## Comparing electron affinity and mean nearest-neighbour distance across films with (001) faces

Here we look at 8 films with (001) faces. Their electron affinity and mean nearest-neighbour distance were calculated with LDA, using VASP, and are given in the table.

| crystal | crystal structure | film | electron affinity (eV) | mean nearest-neighbour distance (Å) |
|---|---|---|---|---|
| Ba2SrS3(001) | – | 9 Å, Ba at the surface | 2.03 | 2.9533 |
| Ba2SnO4(001) | – | 13 Å, Ba at the surface | 1.44 | 2.2390 |
| ZnSnO3(001) | C2/m | 11.6 Å | 6.35 | 1.9290 |
| ScTaO4(001) | P2/c | 10.1 Å | 3.79 | 1.9194 |
| TiO2(001) | P4_2/mnm | 5.8 Å | 4.43 | 1.7863 |
| BaSrSnO4(001) | – | 13 Å, Sr at the surface | 2.12 | 2.2122 |
| MgTi2O5(001) | Cmcm | 9.9 Å | 4.12 | 1.8301 |
| MgSe(001) | rock salt | 8.2 Å | 3.76 | 2.6458 |

In general, the electron affinity goes down as the mean nearest-neighbour distance goes up, although not in every case. This does not hold for ZnSnO3(001) and MgTi2O5(001), though: the mean nearest-neighbour distance of ZnSnO3(001) is larger (1.9290 Å compared with 1.8301 Å), yet its electron affinity is larger than that of MgTi2O5(001) (6.35 eV compared with 4.12 eV).

ZnSnO3(001) and ScTaO4(001) have nearly the same mean nearest-neighbour distance (1.9290 Å and 1.9194 Å), but their electron affinities are clearly different (6.35 eV and 3.79 eV). We split the table into the 3 crystals that contain barium and the others. The mean electron affinity is 1.86 eV for the first group and 4.49 eV for the second. Of all the crystals in the table, ZnSnO3(001) has the largest electron affinity (6.35 eV) and Ba2SnO4(001) the smallest (1.44 eV).